### Tellurium-doped crystals, with calculated substitution energy, change in volume per atom and gap between filled and empty levels

Calculated data: substitution energy, change in volume per atom and gap between filled and empty levels of 13 tellurium-doped crystals. Method: PBEsol. Program: unnamed code.

```
crystal,crystal structure,defect,substitution energy (eV),change in volume (%),gap between filled and empty levels (eV)
Ag3AsS4,Pmn2_1,"Te-doped, cell of 32 atoms",0.5,1.3,0.17
As,R-3m,"Te-doped, cell of 32 atoms",0.6,1.6,0.00
Cd4Hg2SeS5,Cm,"Te-doped, cell of 36 atoms",0.6,1.8,0.25
AlIn4Sb2P3,R3m,"Te-doped, cell of 30 atoms",0.2,1.2,0.00
MgCd5S6,P3m1,"Te-doped, cell of 36 atoms",0.8,1.8,1.02
SbO2,C2/c,"Te-doped, cell of 36 atoms",2.3,1.5,0.00
HfO2,P4_2/nmc,"Te-doped, cell of 48 atoms",8.2,0.8,3.50
ThSeO,P4/nmm,"Te-doped, cell of 24 atoms",1.2,1.9,0.49
NiO,R-3m,"Te-doped, cell of 28 atoms",3.1,4.9,0.00
SiC,zinc blende,"Te-doped, cell of 32 atoms",6.3,2.6,0.00
ZnS,R3m,"Te-doped, cell of 30 atoms",1.3,2.6,1.75
BeCd3S4,P-43m,"Te-doped, cell of 32 atoms",1.0,2.3,1.37
K3I2Cl,P-3m1,"Te-doped, cell of 24 atoms",2.8,-0.1,0.00
```

In this table, substitution energy and change in volume per atom show no clear relation. Substitution energy ranges from 0.2 eV for Te-doped AlIn4Sb2P3 to 8.2 eV for Te-doped HfO2. Crystals that contain sulfur number 5. On average their substitution energy is 0.8 eV. For the remaining crystals it is 3.1 eV.

The defects are neutral. Their energies are for atoms exchanged with the pure elements.